**Phosphorus vacancies in crystals that contain phosphorus: calculated outward shift of the neighbours and maximum shift of a host atom**

Using VASP 6.6.1 at the PBEsol level, we have calculated the outward shift of the neighbours and maximum shift of a host atom of 11 phosphorus vacancies in crystals that contain phosphorus. The results are collected in the table below.

```
crystal    crystal structure                                               defect  mean outward shift of neighbours (Å)  max. shift of a host atom (Å)
Au3PS3                   R3c                          P vacancy, cell of 27 atoms                                 -0.07                           0.50
Al2AsP                 P-4m2            P vacancy (site 1 of 2), cell of 23 atoms                                 -0.11                           0.84
TaP4                    C2/c   P vacancy (next to 3 P and 1 Ta), cell of 29 atoms                                 -0.05                           0.36
Al4AsP3                   Cm            P vacancy (site 3 of 3), cell of 31 atoms                                 -0.17                           0.62
GaAlP2                    Cm            P vacancy (site 2 of 6), cell of 35 atoms                                 -0.16                           0.38
Al3In2P5                Imm2            P vacancy (site 1 of 3), cell of 29 atoms                                 -0.19                           0.81
AlGa3As3P                R3m                          P vacancy, cell of 31 atoms                                 -0.11                           0.55
Ga6AsP5                 P3m1            P vacancy (site 2 of 5), cell of 35 atoms                                 -0.28                           0.64
GaIn2As2P               P3m1                          P vacancy, cell of 23 atoms                                 -0.20                           1.03
TaNb3P4                   C2            P vacancy (site 3 of 3), cell of 31 atoms                                  0.01                           0.04
Al2InP3                 Imm2  P vacancy (next to 3 Al and 1 In), cell of 29 atoms                                 -0.20                           0.57
```

The maximum shift of a host atom and the outward shift of the neighbours broadly move in opposite directions: where the former is larger, the latter is usually smaller. Comparing the P vacancy in Al2AsP with the P vacancy in Al2InP3 illustrates a departure from the trend. With a maximum shift of a host atom of 0.84 Å against 0.57 Å, the P vacancy in Al2AsP might be expected to follow the pattern, yet its outward shift of the neighbours of -0.11 Å is larger than the -0.20 Å found for the P vacancy in Al2InP3. Across the table, the maximum shift of a host atom spans from 0.04 Å in the P vacancy in TaNb3P4 up to 1.03 Å in the P vacancy in GaIn2As2P.